Calculated values of mean nearest-neighbour distance, density of states near the Fermi level and work function for 10 films with (110) faces follow. Method: PBEsol. Program: unnamed code.

```json
[
  {"crystal": "RaHf2(110)", "crystal structure": "–", "film": "11 Å, Hf at the surface", "mean nearest-neighbour distance (Å)": 2.951, "DOS within 0.2 eV of the Fermi level (states/eV per atom)": 2.13, "work function (eV)": 3.571},
  {"crystal": "ThGe2(110)", "crystal structure": "I4_1/amd", "film": "7.1 Å", "mean nearest-neighbour distance (Å)": 2.714, "DOS within 0.2 eV of the Fermi level (states/eV per atom)": 0.54, "work function (eV)": 3.859},
  {"crystal": "YPt2Ge2(110)", "crystal structure": "P4/nmm", "film": "8.4 Å", "mean nearest-neighbour distance (Å)": 2.566, "DOS within 0.2 eV of the Fermi level (states/eV per atom)": 0.42, "work function (eV)": 4.270},
  {"crystal": "Th(110)", "crystal structure": "fcc", "film": "5.3 Å", "mean nearest-neighbour distance (Å)": 3.395, "DOS within 0.2 eV of the Fermi level (states/eV per atom)": 2.03, "work function (eV)": 3.201},
  {"crystal": "TiTaC(110)", "crystal structure": "Imma", "film": "8.7 Å", "mean nearest-neighbour distance (Å)": 2.103, "DOS within 0.2 eV of the Fermi level (states/eV per atom)": 0.64, "work function (eV)": 4.090},
  {"crystal": "AlFe(110)", "crystal structure": "CsCl type", "film": "10.3 Å", "mean nearest-neighbour distance (Å)": 2.445, "DOS within 0.2 eV of the Fermi level (states/eV per atom)": 0.98, "work function (eV)": 4.650},
  {"crystal": "IrRuSi2(110)", "crystal structure": "P4/mmm", "film": "10.5 Å", "mean nearest-neighbour distance (Å)": 2.456, "DOS within 0.2 eV of the Fermi level (states/eV per atom)": 0.33, "work function (eV)": 4.857},
  {"crystal": "Ti3Mn3Rh3Ge2Sn(110)", "crystal structure": "–", "film": "13 Å, Sn at the surface", "mean nearest-neighbour distance (Å)": 2.539, "DOS within 0.2 eV of the Fermi level (states/eV per atom)": 0.56, "work function (eV)": 4.353},
  {"crystal": "WSi2(110)", "crystal structure": "I4/mmm", "film": "15.9 Å", "mean nearest-neighbour distance (Å)": 2.548, "DOS within 0.2 eV of the Fermi level (states/eV per atom)": 0.41, "work function (eV)": 4.375},
  {"crystal": "Al2CoAg(110)", "crystal structure": "P4/mmm", "film": "8.1 Å", "mean nearest-neighbour distance (Å)": 2.488, "DOS within 0.2 eV of the Fermi level (states/eV per atom)": 0.50, "work function (eV)": 4.803}
]
```

In most cases, the density of states near the Fermi level is lower where the work function is larger. AlFe(110) has a larger work function than ThGe2(110) (4.650 eV against 3.859 eV). Its density of states near the Fermi level is nevertheless higher: 0.98 states/eV per atom against 0.54 states/eV per atom. Al2CoAg(110) and WSi2(110) also go against the tendency. The work function of Al2CoAg(110) is larger (4.803 eV vs. 4.375 eV), but its density of states near the Fermi level (0.50 states/eV per atom) is higher than that of WSi2(110) (0.41 states/eV per atom). IrRuSi2(110) sits at the bottom in density of states near the Fermi level with 0.33 states/eV per atom. RaHf2(110) sits at the top with 2.13 states/eV per atom.